**Density, lattice parameter a and bulk modulus across a set of crystals of space group P-42m**

In VASP, with r2SCAN, the density, lattice parameter a and bulk modulus were calculated for 9 crystals of space group P-42m, and the table reports the results.

| crystal | density (g/cm³) | a (Å) | bulk modulus (GPa) |
|---|---|---|---|
| Al4Bi2SbAs | 5.19 | 6.13 | 54 |
| In4SbAs2P | 5.38 | 6.18 | 54 |
| In4SbAsP2 | 5.20 | 6.11 | 58 |
| Si5Sn2Pb | 4.72 | 5.91 | 66 |
| Al4SbAs2P | 3.58 | 5.75 | 73 |
| Si5GeSn2 | 3.93 | 5.73 | 75 |
| Al4SbAsP2 | 3.29 | 5.70 | 76 |
| Si5Sn2C | 4.00 | 5.39 | 88 |
| Al4SbAsN2 | 4.16 | 4.78 | 107 |

Where the lattice parameter a is larger, the bulk modulus is usually lower.